## Crystals that contain oxygen: minimum direct gaps

For 12 crystals that contain oxygen, minimum direct gaps were computed at the PBE level with SIESTA 5.4.2, as listed below. Structures were relaxed beforehand with PBEsol. The mean atomic mass is derived from the composition alone, not from the calculations.

| crystal | mean atomic mass (u) | minimum direct gap (eV) |
|---|---|---|
| Ba2CdB6O12 (R-3) | 30.66 | 5.051 |
| ZrO2 (Pca2_1) | 41.07 | 3.925 |
| NbAlO4 (C2/m) | 30.65 | 3.778 |
| HfTiO4 (C2/m) | 48.39 | 2.997 |
| HfTiO4 (Pc) | 48.39 | 2.977 |
| SiGeO4 (I4_1md) | 27.45 | 2.732 |
| Sr2HfTiO6 (P4/mmm) | 49.76 | 2.556 |
| ZrTi2SnO8 (I-4) | 36.14 | 2.424 |
| HfTiO4 (R-3m) | 48.39 | 1.866 |
| Ca4Bi2O (I4/mmm) | 84.90 | 1.112 |
| Ba2In2O5 (Ima2) | 64.92 | 1.081 |
| In2O3 (Pnma) | 55.53 | 0.394 |

The minimum direct gap is largest for Ba2CdB6O12 at 5.051 eV and smallest for In2O3 at 0.394 eV. As a rule, the entries with higher mean atomic masses show smaller minimum direct gaps. Compare ZrO2 with SiGeO4: mean atomic mass 41.07 u and 27.45 u, minimum direct gap 3.925 eV and 2.732 eV. Here the higher mean atomic mass comes with the larger minimum direct gap.

Calculations of this kind do not show whether all of these crystals can be made. Some of them exist only on paper.